For 10 crystals with the Heusler structure we calculated the lattice parameter a, elastic constant C11 and minimum optical phonon frequency with PET-OMat-S, using UPET. The results are collected in the table below.

```
crystal  a (Å)  C11 (GPa)  min. optical phonon at Γ (cm⁻¹)
LiAl2Rh  6.030     143.92                            200.3
VCo2Si   5.672     217.96                            193.0
TiNi2Cu  5.795     142.05                            154.3
AlNi2W   5.906     227.32                            139.2
CoNi2Sn  5.943     123.11                            132.7
Al2CoAu  6.082     140.48                             98.8
CuAgPt2  6.253     143.31                             96.4
In2NiAg  6.615     103.94                             78.8
Li2CdPb  6.860      36.70                             63.8
In2NiSn  7.058      42.82                            -79.8
```

Of the crystals considered, AlNi2W has the highest elastic constant C11, at 227.32 GPa, whereas Li2CdPb, at 36.70 GPa, has the lowest. Broadly speaking, the minimum optical phonon frequency follows the elastic constant C11: where one is higher, the other is usually higher. The comparison of AlNi2W with LiAl2Rh runs counter to this trend. Although AlNi2W has the higher elastic constant C11 of the two (227.32 GPa against 143.92 GPa), its minimum optical phonon frequency is lower (139.2 cm⁻¹ against 200.3 cm⁻¹). Separating the table into the 3 crystals that contain aluminium and the others gives mean elastic constants C11 of 170.57 GPa and 115.70 GPa respectively.

A negative frequency in this table should be read as an imaginary one, and any such mode indicates that the structure is unstable in the form considered.